Listed below are the electron affinity, ionisation energy and band gap of 9 films with (001) faces, each computed at the TPSS level with VASP. These calculations were performed on structures previously relaxed with PBE.

```
crystal           crystal structure                    film  electron affinity (eV)  ionisation energy (eV)  band gap (eV)
LaNbO4(001)                  I4_1/a                   8.8 Å                     2.9                     6.9          3.971
Zr3Ti3Se4O8(001)                  –  8 Å, Se at the surface                     5.2                     6.3          1.078
TiO2(001)                    rutile                   7.4 Å                     4.0                     5.6          1.611
KF(001)                   rock salt                   8.1 Å                     0.7                     6.0          5.329
TaAlO4(001)                    C2/m                  18.6 Å                     3.0                     6.9          3.845
ScInN2(001)                       –  9 Å, In at the surface                     3.5                     3.9          0.402
ZrO2(001)                  I4_1/amd                  16.2 Å                     2.7                     5.9          3.229
SnS2(001)                     Fd-3m                  13.2 Å                     5.1                     6.0          0.953
Zr3Ti3S4O8(001)                   –   8 Å, S at the surface                     5.4                     6.9          1.538
```

The band gap ranged from 0.402 eV for ScInN2(001) to 5.329 eV for KF(001). A tendency was seen for the electron affinity to be smaller in crystals with a larger band gap. For Zr3Ti3S4O8(001) and ScInN2(001), the relation was reversed: Zr3Ti3S4O8(001) had the larger band gap (1.538 eV, compared with 0.402 eV), yet its electron affinity (5.4 eV) was larger than that of ScInN2(001) (3.5 eV). Averaged over the 3 crystals that contain titanium, the band gap was 1.409 eV, whereas the average over the rest was 2.955 eV.